We calculated the minimum direct gap and volume per atom of 15 crystals of four elements with LDA in CP2K 2026.2 and list the results below. The column of mean atomic mass is fixed by the composition and does not depend on the calculations.

```
crystal,minimum direct gap (eV),volume per atom (Å³),mean atomic mass (u)
TiAl2PbO6 (I-42m),1.369,9.704,41
Al4InBN6 (P3m1),1.294,10.237,26
Ga3InCu4O8 (P-3m1),1.209,11.382,44
KYCdN2 (P-4m2),1.291,21.076,54
Mg6Te2SeS3 (Pmm2),1.875,26.190,48
ZnCd2Te2Se (Imm2),0.537,29.337,104
ZnAlGaSe4 (I-4),1.844,22.922,68
LaYSc2O6 (Cm),3.312,12.692,41
ZnCdTeSe (P3m1),0.627,27.419,96
Mo4Te2SeS5 (Cm),0.840,19.442,73
Mg2CdSn5Se8 (Pm),0.556,26.201,87
CaGaAsO (P6_3mc),1.681,18.145,50
GaInSeS (Pmn2_1),1.235,22.034,74
MgCdSeS (Pmm2),1.438,25.004,62
GaInB2N4 (Amm2),1.989,9.068,33
```

No crystal in the table exceeds ZnCd2Te2Se in volume per atom, at 29.337 Å³, and none falls below GaInB2N4, at 9.068 Å³. Ordered by mean atomic mass, the crystals fall roughly into the same order of volume per atom. Mo4Te2SeS5 is an exception: its mean atomic mass is higher than that of Mg6Te2SeS3 (73 u against 48 u), yet its volume per atom is smaller (19.442 Å³ against 26.190 Å³). Of the crystals listed, 8 contain selenium. Their volume per atom averages 24.819 Å³, that of the others 13.186 Å³.